**Band gaps for a set of crystals of space group P4mm**

The band gaps given here for 6 crystals of space group P4mm were calculated, with PBE0@PBE as the method and GPAW as the code. The geometries used here come from an earlier relaxation with PBE+D3(BJ). Unlike the other columns, the mean atomic mass is simply worked out from the formula.

| crystal | band gap (eV) | mean atomic mass (u) |
|---|---|---|
| ZrPbBr2O2 | 3.84 | 81.70 |
| ZrCdBr2O2 | 3.78 | 65.91 |
| MgPbO2 | 3.18 | 65.88 |
| MgSnO2 | 2.93 | 43.75 |
| MgGeO2 | 2.88 | 32.23 |
| CaSnO2 | 2.79 | 47.70 |

The band gap ranges from 2.79 eV for CaSnO2 to 3.84 eV for ZrPbBr2O2. The mean atomic mass and the band gap broadly follow each other in this table: where one is higher, the other is mostly larger. Compare CaSnO2 and MgSnO2: CaSnO2 has a higher mean atomic mass, 47.70 u against 43.75 u, and still its band gap of 2.79 eV is smaller than the 2.93 eV of MgSnO2. If we take only the 3 crystals that contain magnesium, the mean band gap is 3.00 eV, compared with 3.47 eV for the remaining ones.